## Crystals that contain molybdenum: density and mean nearest-neighbour distance

The table holds calculated density and mean nearest-neighbour distance. It covers 12 crystals that contain molybdenum. The calculations used LDA in VASP. The mean atomic mass is not a calculated result. It follows from the formula.

| crystal | structure | density (g/cm³) | mean atomic mass (u) | mean nearest-neighbour distance (Å) |
|---|---|---|---|---|
| W3Mo | Fm-3m | 17.438 | 161.87 | 2.715 |
| TaMo5 | P2/m | 11.840 | 110.12 | 2.689 |
| PtMoTe2S2 | P-6m2 | 8.211 | 101.73 | 2.558 |
| TaMoTe2S2 | P-6m2 | 7.918 | 99.37 | 2.578 |
| ZrMo2 | cubic Laves | 8.947 | 94.37 | 2.801 |
| HfNbMo2N4 | P3m1 | 10.542 | 64.92 | 2.147 |
| CrMo3N2 | C2/m | 9.214 | 61.31 | 2.008 |
| TaNbMo2S8 | P-6m2 | 5.644 | 60.19 | 2.417 |
| MoC | P6_3/mmc | 8.858 | 53.98 | 2.172 |
| Nb5MoN6 | P-6m2 | 8.761 | 53.71 | 2.169 |
| Ru2MoB4 | Immm | 8.986 | 48.76 | 1.985 |
| WMoO6 | Imma | 5.726 | 46.97 | 1.814 |

The largest mean nearest-neighbour distance belongs to ZrMo2, at 2.801 Å. The smallest mean nearest-neighbour distance belongs to WMoO6, at 1.814 Å. The mean nearest-neighbour distance and the mean atomic mass tend to rise together. A larger mean nearest-neighbour distance usually comes with a higher mean atomic mass. Not every pair fits. For ZrMo2 the mean nearest-neighbour distance is 2.801 Å and the mean atomic mass is 94.37 u. For TaMo5 they are 2.689 Å and 110.12 u. The mean atomic mass of ZrMo2 is lower, although its mean nearest-neighbour distance is larger.